# Formation energy, band gap, lattice parameter c and density of crystals of space group P2_1/c

We ran HSE06 calculations in VASP for 6 crystals of space group P2_1/c, and the table gives their formation energy, band gap, lattice parameter c and density.

| crystal | formation energy (eV/atom) | band gap (eV) | c (Å) | density (g/cm³) |
|---|---|---|---|---|
| MgP4 | -0.38 | 1.21 | 7.5252 | 2.5 |
| HfO2 | -3.76 | 5.65 | 5.2674 | 10.3 |
| MgAs4 | -0.31 | 0.70 | 8.0320 | 4.6 |
| MgAs2P2 | -0.31 | 0.79 | 7.7810 | 3.6 |
| AgPbAsS3 | -0.30 | 2.05 | 7.5392 | 5.6 |
| TaNO | -2.06 | 3.13 | 5.1717 | 11.0 |

The largest lattice parameter c in the table belongs to MgAs4, at 8.0320 Å. At the other end is TaNO, with 5.1717 Å. There is a tendency for the band gap to be smaller in crystals whose lattice parameter c is larger.

The tendency does not hold for HfO2 and TaNO. The lattice parameter c of HfO2 is larger, at 5.2674 Å against 5.1717 Å, but its band gap is larger: 5.65 eV against 3.13 eV. A mean lattice parameter c of 7.7841 Å holds for the 3 crystals that contain arsenic, compared with 5.9881 Å for the others.